For 9 point defects in crystals that contain mercury, the defect formation energy and outward shift of the neighbours given below were computed with SevenNet at the SevenNet-0 level.

```
crystal,crystal structure,defect,defect formation energy (eV),mean outward shift of neighbours (Å)
Mg3HgO4,Cmmm,"Hg-on-Mg antisite (site 1 of 2), cell of 32 atoms",4.96,0.207
Zn5HgTeS5,P3m1,"S vacancy (site 1 of 5), cell of 35 atoms",3.85,-0.085
Cd2HgSeS2,P3m1,"Cd vacancy (next to 1 S and 3 Se), cell of 23 atoms",2.82,-0.281
HgZnTe2,P3m1,"Te vacancy (site 3 of 6), cell of 35 atoms",1.35,-0.446
Cd3Hg3Te4Se2,P3m1,"Hg vacancy (site 2 of 3), cell of 35 atoms",1.34,-0.006
Be2Hg5Te7,R3m,"Te vacancy (site 1 of 7), cell of 41 atoms",1.09,0.004
HgPb3Te3Se,Amm2,"Te vacancy (next to 2 Hg and 4 Pb), cell of 31 atoms",0.51,0.355
Mg5Hg3,P6_3/mcm,"Hg-on-Mg antisite (8-fold site), cell of 32 atoms",0.14,0.102
MgHgTeSe,P3m1,"Se-on-Te antisite, cell of 36 atoms",-0.45,-0.151
```

The defect formation energy and the outward shift of the neighbours do not appear to be correlated in any systematic way for these crystals. The defects considered are neutral. Their energies are given for atoms exchanged with the pure elements.